The calculations cover 8 crystals that contain yttrium. They were run with SevenNet-0 in SevenNet. The table collects the resulting shear modulus, longitudinal speed of sound, mean nearest-neighbour distance and Poisson's ratio.

\begin{tabular}{lrrrrr}
\hline
crystal & structure & shear modulus (GPa) & longitudinal speed of sound (km/s) & mean nearest-neighbour distance (Å) & Poisson's ratio \\
\hline
YAlO3 & cubic perovskite & 111.83 & 8.081 & 2.01 & 0.26 \\
KYHf2O6 & P4/mmm & 82.30 & 6.317 & 2.20 & 0.29 \\
YScTaNbO8 & C2 & 56.17 & 5.989 & 1.97 & 0.33 \\
KYF4 & R-3m & 26.43 & 5.019 & 2.32 & 0.28 \\
YAgSO & R3m & 18.07 & 4.090 & 2.45 & 0.39 \\
YFeNiPt3 & P-6m2 & 46.09 & 4.047 & 2.66 & 0.36 \\
Y3Ga2Ir2Sb2 & C2/m & 21.95 & 3.539 & 2.70 & 0.38 \\
YBi2 & Cmce & 12.90 & 2.794 & 3.20 & 0.39 \\
\hline
\end{tabular}

The range of the shear modulus runs from 12.90 GPa for YBi2 to 111.83 GPa for YAlO3. Crystals with a higher shear modulus mostly have a higher longitudinal speed of sound as well. This is a tendency, not a strict rule. One exception is YFeNiPt3 against KYF4. YFeNiPt3 has the higher shear modulus (46.09 GPa against 26.43 GPa). Yet its longitudinal speed of sound is lower: 4.047 km/s against 5.019 km/s. Among the crystals that contain oxygen, 4 in all, the mean shear modulus is 67.09 GPa. Among the remaining ones it is 26.84 GPa.